Below are 16 crystals that contain aluminium. Their Young's modulus and elastic constant C12 were calculated with SevenNet-0+D3(BJ). The program was SevenNet 0.13.0.

```
crystal	Young's modulus (GPa)	C12 (GPa)
AlGaIn2Se6 (P-6m2)	20	68.93
Al4Te2SeS (P3m1)	36	29.66
Al3Ga5Se6S2 (P3m1)	36	26.07
Al4BiSb3 (P-4m2)	45	37.29
ZnAlAsSe (R3m)	68	49.77
AlIn4P5 (R3m)	73	49.71
AlGa4As5 (R3m)	73	48.29
Al2AsP (P-4m2)	86	49.40
Al2AsP (R3m)	87	64.07
AlGaBi2O6 (P-6m2)	117	139.13
VCr2AlO6 (R3)	165	175.10
ScAlInN3 (P3m1)	223	141.74
AlGaWO6 (P-42_1m)	248	173.73
YScAlN3 (P3m1)	250	162.93
GaAlN2 (P3m1)	256	150.78
ZrAl2PbO6 (P4/mmm)	268	169.96
```

The Young's modulus and the elastic constant C12 tend to rise together. There may be exceptions. Compare AlGa4As5 with AlGaIn2Se6. AlGa4As5 has a Young's modulus of 73 GPa, AlGaIn2Se6 one of 20 GPa. Still, AlGa4As5 has a lower elastic constant C12, with 48.29 GPa against 68.93 GPa. Take the 4 crystals that contain oxygen. Their elastic constants C12 average 164.48 GPa. The remaining crystals average 73.22 GPa. No crystal in the table has an elastic constant C12 above that of VCr2AlO6, which is 175.10 GPa. No crystal has one below that of Al3Ga5Se6S2, which is 26.07 GPa.